## Volume per atom and density of crystals that contain silicon

What follows are the calculated volume per atom and density of 10 crystals that contain silicon. The method was SevenNet-l3i5, and the program was SevenNet. Unlike the other columns, the mean atomic mass is not a calculated value. It is read off the formula.

```
crystal,structure,volume per atom (Å³),mean atomic mass (u),density (g/cm³)
SiGe15,P3m1,23.58,69.85,4.92
Si2Ge2PbC,P3m1,19.01,70.11,6.12
LaRu2Si2,I4/mmm,17.94,79.44,7.35
Ti2NiPtSi4,Pm,15.07,57.73,6.36
Si4GeC3,P1,13.81,27.63,3.32
NiPtSi2,Pmc2_1,13.67,77.49,9.41
Ni3PtSi2Ge2,P4mm,13.33,71.57,8.91
CoNi2Si6,Immm,13.07,38.31,4.87
ZrSiO4,I4_1/a,10.16,30.55,4.99
HfSi2GeO8,Imm2,9.64,36.27,6.25
```

- At the top of the density scale sits NiPtSi2, with 9.41 g/cm³. At the bottom sits Si4GeC3, with 3.32 g/cm³.
- As a rule, the mean atomic mass is higher where the density is higher.
- Compare HfSi2GeO8 with SiGe15. The density is 6.25 g/cm³ for HfSi2GeO8 and 4.92 g/cm³ for SiGe15. The mean atomic mass is 36.27 u for HfSi2GeO8 and 69.85 u for SiGe15. So HfSi2GeO8 has the higher density but the lower mean atomic mass.
- SiGe15 has the heavier atoms of the pair. It still ends up less dense than HfSi2GeO8. Its atoms are spread out more, at 23.58 Å³ each compared with 9.64 Å³. The extra room more than cancels the extra mass.
- Ti2NiPtSi4 and HfSi2GeO8 have nearly the same density, 6.36 g/cm³ and 6.25 g/cm³. Their mean atomic mass differs clearly, 57.73 u against 36.27 u.
- The mean density comes to 8.23 g/cm³ for the 3 crystals that contain platinum. It comes to 5.40 g/cm³ for all the others.